**Net spin moment per atom, volume per atom, density of states near the Fermi level and band gap of crystals that contain oxygen**

For 7 crystals that contain oxygen, I calculated net spin moment per atom, volume per atom, density of states near the Fermi level and band gap with PBE in SIESTA, and the table collects them.

| crystal | net moment per atom (μB) | volume per atom (Å³) | DOS within 0.2 eV of the Fermi level (states/eV per atom) | band gap (eV) |
|---|---|---|---|---|
| CoO (rock salt) | 1.468 | 9.6 | 1.91 | 0.0 |
| MnWO4 (Cmmm) | 0.743 | 11.3 | 0.26 | 0.0 |
| TiTaO4 (Cmmm) | 0.124 | 11.4 | 0.51 | 0.0 |
| CuSnO3 (R-3) | 0.200 | 11.9 | 0.51 | 0.0 |
| Ba2MnFeO6 (P4/mmm) | 0.695 | 12.5 | 0.32 | 0.0 |
| SrRuO3 (P4/mbm) | 0.384 | 12.5 | 0.42 | 0.0 |
| Na2VZnO4 (P-6m2) | 0.000 | 13.3 | 0.16 | 0.0 |

Of all entries, Na2VZnO4 shows the largest volume per atom, 13.3 Å³, and CoO the smallest, 9.6 Å³. Mostly, the crystals with a larger net spin moment per atom show a smaller volume per atom. Against the tendency, Ba2MnFeO6 and TiTaO4 stand the other way round in volume per atom: Ba2MnFeO6 has the larger net spin moment per atom (0.695 μB vs. 0.124 μB), but a volume per atom of 12.5 Å³, which is larger than 11.4 Å³.